**Calculated volume per atom and density of crystals of space group R3m that contain nitrogen**

The table below lists the volume per atom and density of 17 crystals of space group R3m that contain nitrogen, calculated with PET-MAD-S 1.6 in UPET 0.3.1. The values of the mean atomic mass derive from the formula of each crystal, not from the calculations.

| crystal | mean atomic mass (u) | volume per atom (Å³) | density (g/cm³) |
|---|---|---|---|
| HgSnN2 | 87 | 16.3 | 8.8 |
| Tl3Se3N | 123 | 26.5 | 7.7 |
| TiMoCN | 42 | 10.0 | 7.0 |
| CdSnN2 | 65 | 15.8 | 6.8 |
| ZnSnN2 | 53 | 13.6 | 6.5 |
| Sc4In3N7 | 44 | 11.8 | 6.3 |
| In2AsN | 80 | 21.4 | 6.2 |
| AlIn4As2N3 | 68 | 18.7 | 6.0 |
| YAl2InN4 | 39 | 10.9 | 6.0 |
| GaBSbN | 54 | 15.2 | 5.9 |
| TiNbN2 | 42 | 12.6 | 5.6 |
| Al2Ga2InN5 | 38 | 11.8 | 5.3 |
| AgCNO | 37 | 15.1 | 4.1 |
| SrCaNF | 40 | 17.2 | 3.9 |
| AlGaPN | 35 | 15.5 | 3.8 |
| Al4AsN3 | 28 | 13.4 | 3.5 |
| Al3B4N7 | 16 | 7.8 | 3.4 |

The density tends to be higher where the mean atomic mass is higher, although the trend is not strict. An exception is AlIn4As2N3: its mean atomic mass (68 u) is higher than that of TiMoCN (42 u), yet its density (6.0 g/cm³) is lower than that of TiMoCN (7.0 g/cm³).

That AlIn4As2N3 is less dense than TiMoCN while having heavier atoms is explained by the volume per atom, which is 18.7 Å³ for AlIn4As2N3 against 10.0 Å³ for TiMoCN. Because density is the mean atomic mass over the volume per atom, the larger volume fully accounts for the result. The 3 crystals that contain tin have a mean density of 7.4 g/cm³, compared with 5.3 g/cm³ for the remainder. The density is highest for HgSnN2 (8.8 g/cm³) and lowest for Al3B4N7 (3.4 g/cm³).